For 14 crystals that contain arsenic, the density and mean nearest-neighbour distance given below were calculated with PET-OMat-S using UPET. Mean atomic mass is fixed by the formula and needs no calculation.

| crystal | mean atomic mass (u) | density (g/cm³) | mean nearest-neighbour distance (Å) |
|---|---|---|---|
| W2As3 (C2/m) | 118.5 | 11.063 | 2.5501 |
| TaGaAs (C2) | 108.5 | 10.887 | 2.6408 |
| AlIn4SbAs4 (P1) | 90.8 | 5.101 | 2.6050 |
| InSbAsP (Pmm2) | 85.6 | 5.753 | 2.6725 |
| MoAs (Pnma) | 85.4 | 8.614 | 2.5471 |
| Al2BiAs (R3m) | 84.5 | 4.962 | 2.5660 |
| In4As2PN (Pm) | 81.8 | 5.447 | 2.4158 |
| Ga2In3As3P2 (Imm2) | 77.1 | 4.938 | 2.5034 |
| AlGa2InAs4 (P-42m) | 72.6 | 4.797 | 2.5183 |
| AlIn3AsP3 (P3m1) | 67.4 | 4.358 | 2.5176 |
| Ni4SbAs2P (Pmm2) | 67.2 | 7.541 | 2.3926 |
| Al5SbAs3P (Imm2) | 51.2 | 3.516 | 2.4862 |
| GaB3As4 (R3m) | 50.2 | 5.179 | 2.1273 |
| CaAl2GaAs (P3m1) | 47.7 | 3.539 | 2.6374 |

Crystals with a higher density generally have a higher mean atomic mass. Ni4SbAs2P departs from this: its density is higher than that of Al2BiAs (7.541 g/cm³ against 4.962 g/cm³), yet its mean atomic mass is lower (67.2 u against 84.5 u). That Al2BiAs is less dense than Ni4SbAs2P while having heavier atoms follows from its volume per atom, 28.27 Å³ against 14.79 Å³. The density ranges from 3.516 g/cm³ for Al5SbAs3P to 11.063 g/cm³ for W2As3.